I used GPAW with PBE to calculate the band gap, Debye temperature and longitudinal speed of sound of 6 crystals of space group Fm-3m. The table collects the results.

```
crystal,band gap (eV),elastic Debye temperature (K),longitudinal speed of sound (km/s)
Li6CdCl8,4.20,308.6,4.39
Cs2SiF6,6.99,163.2,2.63
Mg7Ta,0.00,351.2,5.15
CaV2O6,0.00,773.3,9.34
Rb2SnBr6,1.31,109.0,2.00
NbW3,0.00,355.6,5.15
```

As a rule, the band gap falls as the longitudinal speed of sound rises in this table, though not in every case. One deviation concerns Li6CdCl8 and Rb2SnBr6: with 4.39 km/s against 2.00 km/s, Li6CdCl8 has the higher longitudinal speed of sound, yet its band gap, 4.20 eV, is larger than the 1.31 eV of Rb2SnBr6.